### Computed band gap and mean nearest-neighbour distance for a set of crystals of space group P4/mmm

The following table gives 6 crystals of space group P4/mmm together with their band gap and mean nearest-neighbour distance, as obtained from PBE+SOC calculations run in SIESTA.

```
crystal	band gap (eV)	mean nearest-neighbour distance (Å)
RbKH2	2.8	2.951
RbNaH2	2.1	2.799
CsRbH2	2.2	3.135
RbLiH2	1.9	2.708
K2ICl	4.1	3.418
RbKCl2	4.9	3.373
```

Crystals with a larger band gap tend to have a larger mean nearest-neighbour distance as well, although the trend is not strict. RbKH2 and CsRbH2 are an example that does not fit. Although the band gap of RbKH2 is larger (2.8 eV, versus 2.2 eV for CsRbH2), its mean nearest-neighbour distance is smaller (2.951 Å, versus 3.135 Å). The series RbLiH2 1.9 eV, RbNaH2 2.1 eV, RbKH2 2.8 eV shows a group trend: as the element that changes moves down its group, the band gap grows step by step. RbKCl2 stands out with the largest band gap in the table (4.9 eV), while the smallest band gap belongs to RbLiH2 (1.9 eV).